Using VASP 6.6.1 with SCAN, lattice parameter a, density and density of states near the Fermi level were computed for 7 crystals of space group P4/mmm that contain copper, and these values make up the table below. Only the mean atomic mass was obtained without calculation, simply from the formula.

| crystal | a (Å) | density (g/cm³) | mean atomic mass (u) | DOS within 0.2 eV of the Fermi level (states/eV per atom) |
|---|---|---|---|---|
| CaCuO2 | 3.837 | 4.833 | 33.91 | 0.17 |
| CuScO2 | 3.831 | 5.613 | 35.12 | 0.29 |
| TiAl5Cu | 4.082 | 3.776 | 35.19 | 0.56 |
| KCu4O3 | 3.698 | 5.314 | 42.66 | 0.59 |
| KCu4S3 | 3.825 | 4.735 | 48.68 | 0.43 |
| TaCo2Cu | 3.773 | 12.688 | 90.59 | 0.17 |
| TaCuIr2 | 3.945 | 18.737 | 157.23 | 0.21 |

Of all entries, TiAl5Cu shows the largest lattice parameter a (4.082 Å), while KCu4O3 shows the smallest (3.698 Å). If the crystals are sorted by density, the lattice parameter a column does not follow in any clear way. If only the 3 crystals that contain oxygen are taken, the mean lattice parameter a is 3.789 Å. Without them it is 3.906 Å.